The table below lists the gap between filled and empty levels and maximum atomic spin moment of 6 point defects in crystals that contain nitrogen, calculated with DSH in VASP 6.6.1. The structures used here come from an earlier relaxation with r2SCAN, a different method.

```
crystal    crystal structure                      defect  gap between filled and empty levels (eV)  max. spin moment of an atom (μB)
AlN                rock salt  Zn-doped, cell of 32 atoms                                       0.0                               0.1
MgCN2                   R-3m  Ge-doped, cell of 64 atoms                                       2.4                               0.3
GaN                 wurtzite                    5.56% Au                                       0.0                               0.5
Mg2InSbN4             Pmn2_1  Ge-doped, cell of 32 atoms                                       1.4                               0.5
GeN2                    Pa-3   O-doped, cell of 24 atoms                                       2.6                               0.6
Si3N4                 P6_3/m  Nb-doped, cell of 42 atoms                                       3.3                               0.7
```

In most cases a crystal with a larger gap between filled and empty levels than another also has a larger maximum atomic spin moment. Not every pair follows this. For Ge-doped MgCN2 and GaN with 5.56% Au the gap between filled and empty levels is 2.4 eV and 0.0 eV, and the maximum atomic spin moment is 0.3 μB and 0.5 μB, so Ge-doped MgCN2 has the larger gap between filled and empty levels but the smaller maximum atomic spin moment. Nb-doped Si3N4 has the largest maximum atomic spin moment, 0.7 μB, and Zn-doped AlN the smallest, 0.1 μB.